Below: density, mean nearest-neighbour distance and band gap for 8 crystals of space group I-4 that contain tellurium, as calculated with PBEsol in the unnamed code. Unlike the other columns, the mean atomic mass followed directly from the formula. With PBEsol, calculated band gaps usually came out smaller than measured values.

```
crystal	density (g/cm³)	mean nearest-neighbour distance (Å)	mean atomic mass (u)	band gap (eV)
CaIn2Te4	5.326	2.84	111	1.1
Cd4HgTe5	6.252	2.81	129	0.3
Lu4GeSnTe2	6.548	2.78	143	0.2
LiIn2AgTe4	5.434	2.74	107	0.8
ZnIn2Te4	5.838	2.69	115	0.9
CdCuAgGeTe4	6.098	2.61	108	0.0
CuAgHgSiTe4	6.548	2.60	114	0.0
GaAg2BTe4	6.295	2.44	101	0.8
```

The band gap of Cd4HgTe5 (0.3 eV) differed clearly from that of GaAg2BTe4 (0.8 eV), even though their density was nearly equal (6.252 g/cm³ and 6.295 g/cm³). Crystals with a higher density mostly had a smaller band gap.

Against this tendency, the band gap of GaAg2BTe4 (0.8 eV) was larger than that of CdCuAgGeTe4 (0.0 eV), even though GaAg2BTe4 had the higher density (6.295 g/cm³ against 6.098 g/cm³). Averaged over the 3 crystals that contain indium, the band gap was 0.9 eV, against 0.3 eV for the rest.